## Films that contain tellurium: mean nearest-neighbour distance and surface energy

Here are 16 films that contain tellurium. For each I give the mean nearest-neighbour distance and surface energy as I calculated them at the PET-MAD-S 1.6 level with UPET 0.3.1.

| crystal | crystal structure | film | mean nearest-neighbour distance (Å) | surface energy (J/m²) |
|---|---|---|---|---|
| MgCdTe2(11-20) | P3m1 | 9.1 Å | 2.76 | 0.295 |
| Na2Li2TeSe(11-20) | R3m | 4.7 Å | 2.67 | 0.259 |
| Zn2TeS(11-20) | R3m | 8.1 Å | 2.37 | 0.289 |
| RuTe2(001) | Pa-3 | 9.6 Å | 2.59 | 0.922 |
| PdPtTe2(11-20) | R3m | 8.0 Å | 2.59 | 0.673 |
| LiSbTe2(11-20) | P-3m1 | 6.4 Å | 2.91 | 0.478 |
| AuSbTe2(11-20) | R3m | 6.2 Å | 2.79 | 0.377 |
| Zn4CdTeSe4(11-20) | R3m | 6.1 Å | 2.45 | 0.358 |
| LaAlTe3(100) | I-4m2 | 4.4 Å | 2.78 | 0.374 |
| GeSn2Te2Se(11-20) | P3m1 | 8.5 Å | 2.79 | 0.231 |
| Cd3TeSeS(010) | Imm2 | 4.4 Å | 2.56 | 0.290 |
| Zn5Te4Se(100) | I-4 | 4.7 Å | 2.49 | 0.509 |
| SnPbTeSe(11-20) | R3m | 8.9 Å | 2.85 | 0.234 |
| Mg2TeS(11-20) | P3m1 | 8.6 Å | 2.52 | 0.356 |
| CdHgTeSe(11-20) | P3m1 | 11.4 Å | 2.68 | 0.202 |
| Cd3Hg2Te5(100) | I-4m2 | 4.6 Å | 2.76 | 0.204 |

As far as I can tell, knowing the mean nearest-neighbour distance of a crystal in this set tells you little about its surface energy. The spread in mean nearest-neighbour distance is set by LiSbTe2(11-20), at 2.91 Å, and Zn2TeS(11-20), at 2.37 Å.